I computed the density, formation energy and lattice parameter a for 6 crystals of space group P4/mmm that contain bromine with revPBE+D3(BJ), using CP2K, and collect the results in the following table. Unlike the other columns, the mean atomic mass comes from the formula and not from any calculation.

| crystal | density (g/cm³) | formation energy (eV/atom) | mean atomic mass (u) | a (Å) |
|---|---|---|---|---|
| CsPbI2Br | 4.7 | -1.4089 | 135 | 6.35 |
| Cs2LiAsBr6 | 4.3 | -1.4281 | 83 | 5.36 |
| Rb2SnPbBr6 | 4.0 | -1.4477 | 98 | 5.88 |
| Cs2LiSbBr6 | 4.1 | -1.5007 | 87 | 5.56 |
| Cs2LiBiBr6 | 4.4 | -1.5481 | 96 | 5.66 |
| Cs2LiInBr6 | 4.2 | -1.6288 | 87 | 5.54 |

In most cases, the crystal with the higher mean atomic mass also has the larger lattice parameter a. The lattice parameter a is largest for CsPbI2Br, with 6.35 Å, and smallest for Cs2LiAsBr6, with 5.36 Å.